For 13 films that contain oxygen, the table gives the ionisation energy, band gap and electron affinity. These are calculated values, obtained with PBEsol in CP2K 2026.2. The crystal structures used here had been relaxed beforehand with PBE.

| crystal | crystal structure | film | ionisation energy (eV) | band gap (eV) | electron affinity (eV) |
|---|---|---|---|---|---|
| In2O3(10-11) | R-3c | 6.9 Å | 8.03 | 1.551 | 6.48 |
| CdSnO3(001) | C2/m | 7.2 Å | 7.70 | 1.172 | 6.53 |
| SrMoO4(001) | I4_1/a | 9.1 Å | 7.21 | 3.676 | 3.53 |
| TiO2(001) | C2/m | 19.0 Å | 7.13 | 2.471 | 4.66 |
| Si2SO3(0001) | – | 7 Å, S at the surface | 7.13 | 2.702 | 4.43 |
| MgWO4(010) | P2/c | 17.3 Å | 7.11 | 3.386 | 3.72 |
| Al2O3(100) | C2/m | 5.8 Å | 7.00 | 4.064 | 2.94 |
| YNbO4(100) | P2_1 | 10.4 Å | 6.90 | 2.873 | 4.03 |
| PbAs2O6(11-20) | P-31m | 5.0 Å | 6.81 | 3.209 | 3.60 |
| LuTaO4(001) | P2/c | 5.2 Å | 6.78 | 3.151 | 3.63 |
| PbSbClO2(100) | Cmcm | 5.7 Å | 6.41 | 1.956 | 4.45 |
| Ta2O5(010) | Cmmm | 6.6 Å | 5.67 | 1.811 | 3.86 |
| Sr2TiSnO6(100) | I4/m | 5.7 Å | 5.50 | 2.944 | 2.56 |

Of all the crystals in the table, Al2O3(100) has the largest band gap, 4.064 eV, and CdSnO3(001) the smallest, 1.172 eV. Crystals with a larger band gap mostly have a smaller electron affinity. MgWO4(010) and Sr2TiSnO6(100) go against this. Although MgWO4(010) has the larger band gap of the two (3.386 eV and 2.944 eV), its electron affinity of 3.72 eV is larger than the 2.56 eV of Sr2TiSnO6(100).